This table summarises the minimum optical phonon frequency and mean nearest-neighbour distance of 11 crystals of space group C2 that contain germanium. Each value comes from a PET-OMat-S calculation run in UPET.

```
crystal      min. optical phonon at Γ (cm⁻¹)  mean nearest-neighbour distance (Å)
NbNiSi2Ge2                               -63                               2.6249
Ge3Sn3N8                                  83                               1.9035
Si2GeO6                                  120                               1.6446
HfWSi2Ge2                                101                               2.6072
Ti3NbSi4Ge4                               98                               2.5689
Ti3TaSi4Ge4                               90                               2.5680
Hf3Ge3N8                                  49                               1.9011
Cd2Ge2AsP3                                56                               2.4310
V2Si3Ge                                  160                               2.4931
Ta3Si5Ge                                 102                               2.5861
V4Si7Ge                                  133                               2.4707
```

NbNiSi2Ge2 tops the table for mean nearest-neighbour distance with 2.6249 Å, while Si2GeO6 comes last with 1.6446 Å. The minimum optical phonon frequency does not appear to follow the mean nearest-neighbour distance in any consistent way here. Although the mean nearest-neighbour distance of NbNiSi2Ge2 (2.6249 Å) is close to that of Ta3Si5Ge (2.5861 Å), their minimum optical phonon frequency differs markedly: -63 cm⁻¹ against 102 cm⁻¹.

By convention, imaginary phonon frequencies are reported here with a minus sign. Their presence shows that the structure, as it stands, is not stable.